## Films with (110) faces: band gap, ionisation energy and electron affinity

Listed here are 6 films with (110) faces together with their band gap, ionisation energy and electron affinity. The calculations used PBEsol as implemented in GPAW. The structures used here had earlier been relaxed with r2SCAN.

| crystal | crystal structure | film | band gap (eV) | ionisation energy (eV) | electron affinity (eV) |
|---|---|---|---|---|---|
| ZrSeS(110) | Imma | 10.7 Å | 0.55 | 5.8 | 5.2 |
| LiInO2(110) | I4_1/amd | 4.6 Å | 1.02 | 5.0 | 3.9 |
| InSb(110) | zinc blende | 4.7 Å | 1.12 | 4.7 | 3.6 |
| Pb2SeS(110) | P4/mmm | 6.0 Å | 1.48 | 4.5 | 3.0 |
| MgTe(110) | rock salt | 4.2 Å | 1.50 | 5.1 | 3.6 |
| LiCl(110) | rock salt | 19.7 Å | 5.23 | 6.4 | 1.2 |

Crystals with a larger band gap mostly have a smaller electron affinity. The trend does not hold for MgTe(110) and Pb2SeS(110). Although the band gap of MgTe(110) is larger (1.50 eV versus 1.48 eV), its electron affinity is larger (3.6 eV versus 3.0 eV). Band gap ranges from 0.55 eV for ZrSeS(110) up to 5.23 eV for LiCl(110).